Calculated density of states near the Fermi level, net spin moment per atom and degree of spin polarisation near the Fermi level of crystals that contain nickel

Calculations with LDA in Quantum ESPRESSO gave the density of states near the Fermi level, net spin moment per atom and degree of spin polarisation near the Fermi level of 10 crystals that contain nickel, which are collected in the table below. These calculations were based on structures that had earlier been relaxed with r2SCAN. The mean atomic mass was determined from the chemical formula and not from the calculations.

| crystal | structure | DOS within 0.2 eV of the Fermi level (states/eV per atom) | net moment per atom (μB) | mean atomic mass (u) | degree of spin polarisation (%) |
|---|---|---|---|---|---|
| Al3CoNiPt | Amm2 | 0.649 | 0.02 | 65.6 | 4.4 |
| NiAgO2 | R-3m | 0.690 | 0.12 | 49.6 | 37.6 |
| NiAuO2 | R-3m | 0.642 | 0.15 | 71.9 | 41.8 |
| Sr2NiReO6 | I4/m | 0.682 | 0.17 | 51.6 | 0.2 |
| Ni7Sb | Fm-3m | 1.438 | 0.21 | 66.6 | 49.0 |
| La2CrNiO6 | Fm-3m | 0.651 | 0.40 | 48.5 | 99.5 |
| Ni3Pt | Cu3Au type | 1.696 | 0.57 | 92.8 | 61.3 |
| CoNiPdPt | P2/m | 1.385 | 0.82 | 104.8 | 71.9 |
| FeNiPdPt | P2/m | 1.022 | 1.08 | 104.0 | 63.1 |
| Co2Ni | Cm | 0.958 | 1.32 | 58.9 | 68.8 |

The degree of spin polarisation near the Fermi level ranged from 0.2 % for Sr2NiReO6 to 99.5 % for La2CrNiO6. A larger net spin moment per atom was usually found in the crystals whose degree of spin polarisation near the Fermi level was higher. Compared with FeNiPdPt, La2CrNiO6 had a higher degree of spin polarisation near the Fermi level, 99.5 % against 63.1 %, and yet a smaller net spin moment per atom, 0.40 μB against 1.08 μB, contrary to the tendency.